**The elastic constant C33, formation energy and volume per atom of crystals of space group I4mm**

This table gives calculated elastic constant C33, formation energy and volume per atom for 8 crystals of space group I4mm. The method is SevenNet-0, and the program is SevenNet 0.13.0.

```
crystal,C33 (GPa),formation energy (eV/atom),volume per atom (Å³)
Sr2Mn2ZnSn3,38.3,-0.13,26.9
BaCo2AsP,83.1,-0.78,19.1
LaNi2SiGe,144.2,-0.76,16.9
Co2Ni2RuSi10,177.3,-0.43,13.5
NiIrRuSi6,218.8,-0.44,14.5
Sr3ZrOsO7,240.3,-2.52,14.7
WSiGe,360.3,-0.20,14.5
ZrNbCrN3,589.1,-0.99,10.7
```

- ZrNbCrN3 has the highest elastic constant C33 in the table, 589.1 GPa, and Sr2Mn2ZnSn3 has the lowest, at 38.3 GPa.
- There is a tendency for the volume per atom to be smaller in crystals whose elastic constant C33 is higher.
- Compare Sr3ZrOsO7 with Co2Ni2RuSi10: a higher elastic constant C33 for Sr3ZrOsO7 (240.3 GPa against 177.3 GPa) comes with a larger volume per atom (14.7 Å³ against 13.5 Å³).

Some of the crystals listed exist only on paper. The calculations do not tell which of them can be made.